### Calculated ionisation energy, band gap and electron affinity of films with (010) faces

This table covers 15 films with (010) faces. For each one it gives the ionisation energy, band gap and electron affinity. We calculated these with PBE, using GPAW 26.7.0. Before these calculations, the structures had been relaxed with a different method, r2SCAN.

| crystal | crystal structure | film | ionisation energy (eV) | band gap (eV) | electron affinity (eV) |
|---|---|---|---|---|---|
| ZrGeO4(010) | Cmmm | 13.4 Å | 7.3 | 1.29 | 6.00 |
| Au2O3(010) | Fdd2 | 12.8 Å | 6.0 | 0.28 | 5.76 |
| Al2GaSb2As(010) | Imm2 | 6.4 Å | 5.0 | 0.18 | 4.77 |
| Zn2SnO4(010) | Pbam | 9.7 Å | 6.2 | 1.47 | 4.70 |
| Ga3Sb2As(010) | Imm2 | 12.7 Å | 4.6 | 0.37 | 4.19 |
| Al4GaAs5(010) | Cm | 8.0 Å | 5.3 | 1.16 | 4.12 |
| Ga3Sb2P(010) | Imm2 | 12.5 Å | 4.4 | 0.34 | 4.04 |
| Al2GaAs3(010) | Imm2 | 12.1 Å | 5.0 | 1.10 | 3.94 |
| MgCd2Te2Se(010) | Cm | 9.0 Å | 5.6 | 1.80 | 3.84 |
| SiGe3(010) | Imm2 | 6.5 Å, H-capped | 4.5 | 0.89 | 3.60 |
| Si2Ge(010) | Imm2 | 11.7 Å, H-capped | 4.4 | 1.04 | 3.40 |
| Zn2BeSeS2(010) | Imm2 | 22.2 Å | 5.8 | 2.64 | 3.21 |
| MgPbS2(010) | Pmmn | 11.4 Å | 4.7 | 1.59 | 3.07 |
| CaC2(010) | C2/c | 4.1 Å | 5.9 | 3.38 | 2.51 |
| CaCl2(010) | Pnnm | 13.0 Å | 7.7 | 5.25 | 2.46 |

In most cases, a larger electron affinity goes with a smaller band gap. There may be exceptions. The trend does not hold for ZrGeO4(010) and Ga3Sb2P(010). ZrGeO4(010) has an electron affinity of 6.00 eV and Ga3Sb2P(010) one of 4.04 eV. Still, the band gap of ZrGeO4(010) is larger: 1.29 eV against 0.34 eV. The mean band gap is 0.30 eV for the 3 crystals that contain antimony. It is 1.82 eV for the other crystals. In the table, the band gap ranges from 0.18 eV for Al2GaSb2As(010) to 5.25 eV for CaCl2(010). So CaCl2(010) has the largest band gap and Al2GaSb2As(010) the smallest band gap.